**Volume per atom, elastic constant C12 and elastic constant C13 of crystals that contain platinum: calculated values**

For 10 crystals that contain platinum, I calculated the volume per atom, elastic constant C12 and elastic constant C13 with PET-OMAD-S in UPET 0.3.1. The results are in the table below.

| crystal | structure | volume per atom (Å³) | C12 (GPa) | C13 (GPa) |
|---|---|---|---|---|
| PtRu5 | P-6m2 | 13.59 | 187 | 187.47 |
| Pd5Pt3 | R-3m | 14.66 | 195 | 180.35 |
| LiCdPt6 | P4/mmm | 14.89 | 175 | 168.48 |
| HfPt2 | I4/mmm | 16.79 | 205 | 158.56 |
| Pd2Pt2SiGe3 | I4mm | 15.28 | 70 | 119.74 |
| Ga3Pt2 | P-3m1 | 16.27 | 102 | 111.75 |
| PtSn | NiAs type | 20.00 | 118 | 89.19 |
| BaGa3Pt | I4mm | 21.36 | 32 | 59.34 |
| PtSn3S8 | R-3m | 22.41 | 23 | 22.56 |
| Rb2PtC2 | P-3m1 | 25.60 | 20 | 9.42 |

The elastic constant C13 and the volume per atom tend to move in opposite directions: crystals with a higher elastic constant C13 mostly show a smaller volume per atom. An exception can be seen in HfPt2, whose elastic constant C13 (158.56 GPa) is higher than that of Pd2Pt2SiGe3 (119.74 GPa), while its volume per atom (16.79 Å³) is larger than that of Pd2Pt2SiGe3 (15.28 Å³). In the table, Rb2PtC2 has the largest volume per atom and PtRu5 the smallest volume per atom, with values of 25.60 Å³ and 13.59 Å³ respectively.